The formation energy and minimum direct gap below were calculated for 15 crystals of space group P-3m1 with PBE, using CP2K 2026.2.

\begin{tabular}{lrr}
\hline
crystal & formation energy (eV/atom) & minimum direct gap (eV) \\
\hline
SnPb2TeSe2 & -0.4621 & 0.27 \\
Pb3Se2S & -0.5568 & 0.31 \\
Cs2NaPb3I9 & -1.0753 & 1.41 \\
Y2AlN3 & -1.4199 & 1.49 \\
Na3ICl2 & -1.7138 & 2.84 \\
K3NaCr2O8 & -2.0036 & 2.84 \\
Lu2GaInO6 & -2.3249 & 1.19 \\
Ba3V2CdO9 & -2.4487 & 1.42 \\
K3Ta2NbO9 & -2.6599 & 2.03 \\
Hf2SnO6 & -2.7532 & 3.04 \\
La3Al2GaO9 & -3.0066 & 3.46 \\
LuYAl2O6 & -3.2214 & 3.88 \\
Ba3Zr2TiO9 & -3.2247 & 2.63 \\
Ba3Zr2HfO9 & -3.3426 & 3.44 \\
Ba3ZrHf2O9 & -3.3897 & 3.58 \\
\hline
\end{tabular}

Of all entries, SnPb2TeSe2 has the highest formation energy (−0.4621 eV/atom) and Ba3ZrHf2O9 the lowest (−3.3897 eV/atom). The formation energy is mostly lower where the minimum direct gap is larger. Compare Y2AlN3 with Lu2GaInO6. With 1.49 eV, Y2AlN3 has the larger minimum direct gap (against 1.19 eV), yet its formation energy of −1.4199 eV/atom is higher than the −2.3249 eV/atom of Lu2GaInO6. Na3ICl2 and Ba3V2CdO9 are another exception. Na3ICl2 has the larger minimum direct gap (2.84 eV against 1.42 eV), yet its formation energy is higher than that of Ba3V2CdO9 (−1.7138 eV/atom against −2.4487 eV/atom). With almost equal minimum direct gaps, 1.41 eV and 1.42 eV, Cs2NaPb3I9 and Ba3V2CdO9 still differ clearly in formation energy: −1.0753 eV/atom against −2.4487 eV/atom.